### Computed data for crystals of space group I4_1/amd that contain oxygen: band gap on the k-point mesh, maximum atomic spin moment and lattice parameter a

The table lists the calculated band gap on the k-point mesh, maximum atomic spin moment and lattice parameter a of 11 crystals of space group I4_1/amd that contain oxygen, obtained with PBE+U in VASP. Gaps under 0.1 eV are given as zero. Unlike the other columns, the mean atomic mass follows directly from the formula.

```
crystal    gap on the k-point mesh (eV)  max. spin moment of an atom (μB)  mean atomic mass (u)  a (Å)
Ni2Tc2O7                            0.0                              1.79                    38  7.068
Fe2Tc2O7                            0.0                              3.76                    38  7.116
Cr2Hg2OF6                           0.0                              3.32                    58  7.779
V2AsO5                              0.0                              2.32                    32  5.686
MgNi2O4                             0.3                              1.17                    29  5.667
Cd2Co2OF6                           1.5                              2.79                    43  7.429
VAl2O5                              1.8                              1.00                    23  5.367
MgMnO2                              2.2                              4.59                    28  6.195
GdVO4                               3.0                              6.84                    45  7.310
YVO4                                3.0                              0.00                    34  7.205
MgCr2O4                             3.2                              2.93                    27  6.005
```

In general, the lattice parameter a is larger for crystals whose mean atomic mass is higher. One exception is V2AsO5, whose mean atomic mass (32 u) is higher than that of MgMnO2 (28 u) while its lattice parameter a (5.686 Å) is smaller than that of MgMnO2 (6.195 Å). MgNi2O4 is a further exception: its mean atomic mass is higher than that of MgCr2O4 (29 u vs. 27 u), yet its lattice parameter a is smaller than that of MgCr2O4 (5.667 Å vs. 6.005 Å).